Crystals of three elements: volume per atom and minimum direct gap

With r2SCAN in VASP, the volume per atom and minimum direct gap were calculated for 9 crystals of three elements. The table collects the results.

```
crystal,structure,volume per atom (Å³),minimum direct gap (eV)
AlGa5Sb6,Cm,29.0,0.4
NaSbSe2,R-3m,25.8,1.2
ZnIn2S4,I-4,24.2,2.1
BaPdS3,P6_3/mmc,23.3,0.6
BaHfN2,P4/nmm,17.8,1.7
LiZnAs,half-Heusler,17.2,1.2
KH2N,P4_2/ncm,12.6,3.1
Al5Ga3N8,P1,10.8,3.9
CaGeO3,Pnma,10.4,2.8
```

Crystals with a larger volume per atom mostly have a smaller minimum direct gap, though not every pair follows this. One exception is ZnIn2S4: its volume per atom is larger than that of LiZnAs (24.2 Å³ against 17.2 Å³), yet its minimum direct gap is larger, at 2.1 eV against 1.2 eV. At the top end of the volume per atom range stands AlGa5Sb6 with 29.0 Å³. The bottom end is CaGeO3 with 10.4 Å³. The 3 crystals that contain nitrogen have a mean volume per atom of 13.7 Å³. For the others, the mean is 21.6 Å³.